The table lists formation energies for 11 crystals of space group Pm, calculated with LDA in GPAW. The mean atomic mass is derived from the formula rather than computed.

| crystal | mean atomic mass (u) | formation energy (eV/atom) |
|---|---|---|
| Mg3Zn5O8 | 33.0 | -2.1654 |
| Zr4Si5P3 | 49.9 | -0.8261 |
| Zn5CdHg2S8 | 68.6 | -0.7010 |
| Ni3PtSi3Ge | 66.0 | -0.5609 |
| Zn5CdHg2Se8 | 92.0 | -0.5166 |
| CoNiSiGe | 54.6 | -0.5026 |
| Ni2PdPtGe4 | 88.7 | -0.4499 |
| TaVSe5 | 89.5 | -0.3588 |
| Zn5CdHg2Te8 | 116.3 | -0.3156 |
| Si5Ge3 | 44.8 | 0.0182 |
| NbSiC2 | 36.3 | 0.0914 |

Of the crystals listed, NbSiC2 has the highest formation energy (0.0914 eV/atom) and Mg3Zn5O8 the lowest formation energy (-2.1654 eV/atom). Across these crystals, the mean atomic mass gives no clear indication of the formation energy.